Results for point defects in crystals that contain germanium: gap between filled and empty levels and maximum atomic spin moment

Below are gap between filled and empty levels and maximum atomic spin moment for 7 point defects in crystals that contain germanium. All numbers come from our own mBJ calculations in VASP. Before these calculations, another method, PBEsol, relaxes the crystal structures.

```
crystal     crystal structure                                      defect  gap between filled and empty levels (eV)  max. spin moment of an atom (μB)
Si3Ge                   P-4m2                Ge vacancy, cell of 63 atoms                                     0.175                              0.00
SiGe2Sn3N8                 Pm                                     12.5% C                                     1.291                              0.40
Ge3N4                  P6_3/m                   C-doped, cell of 28 atoms                                     2.634                              0.44
Li2ZnGeO4                  Pc                                     12.5% N                                     3.474                              0.59
Si3Ge3N8                   C2  Si vacancy (site 1 of 2), cell of 27 atoms                                     1.840                              0.59
GeC3O8                     C2                                     12.5% N                                     4.168                              0.67
Zr3GeO8                 I-42m  Zr vacancy (4-fold site), cell of 23 atoms                                     2.665                              0.77
```

The maximum atomic spin moment is largest for the Zr vacancy in Zr3GeO8 (0.77 μB) and smallest for the Ge vacancy in Si3Ge (0.00 μB). We see a general tendency for a larger maximum atomic spin moment to go with a larger gap between filled and empty levels.

Not every pair follows the pattern. For the Si vacancy in Si3Ge3N8 and C-doped Ge3N4, the maximum atomic spin moments are 0.59 μB and 0.44 μB, so the Si vacancy in Si3Ge3N8 has the larger maximum atomic spin moment, yet the gaps between filled and empty levels are 1.840 eV and 2.634 eV, and the gap between filled and empty levels of the Si vacancy in Si3Ge3N8 is the smaller one. We split the table: 3 crystals contain oxygen and average 0.68 μB for the maximum atomic spin moment, the remaining ones 0.36 μB.